## Point defects in crystals that contain germanium: change in volume per atom and distance to the site's neighbours

The table below lists the calculated change in volume per atom and distance to the site's neighbours of 8 point defects in crystals that contain germanium. All values were obtained with r2SCAN in the unnamed code.

| crystal | crystal structure | defect | change in volume (%) | mean distance to neighbours (Å) |
|---|---|---|---|---|
| BeCu2GeSe4 | I-42m | P-doped, cell of 32 atoms | -0.97 | 2.220 |
| ThGeSe | I4/mmm | 10% Cl | -0.24 | 3.104 |
| Si2Ge2Sn | R3m | P-doped, cell of 30 atoms | 0.58 | 2.533 |
| Si2GeC | P3m1 | B-doped, cell of 36 atoms | 0.59 | 2.071 |
| Ag2GeTeS2 | Imm2 | 10% Cd | 1.11 | 2.637 |
| Si5GeN8 | Pm | 10% Ga | 2.35 | 1.860 |
| Mg2GeO4 | spinel | P-doped, cell of 56 atoms | 3.31 | 2.116 |
| W3Si5Ge | Fmm2 | 20% In | 7.55 | 2.729 |

Of all entries, Si5GeN8 with 10% Ga shows the smallest distance to the site's neighbours, 1.860 Å, and ThGeSe with 10% Cl the largest, 3.104 Å. No clear connection between the distance to the site's neighbours and the change in volume per atom can be seen in these data.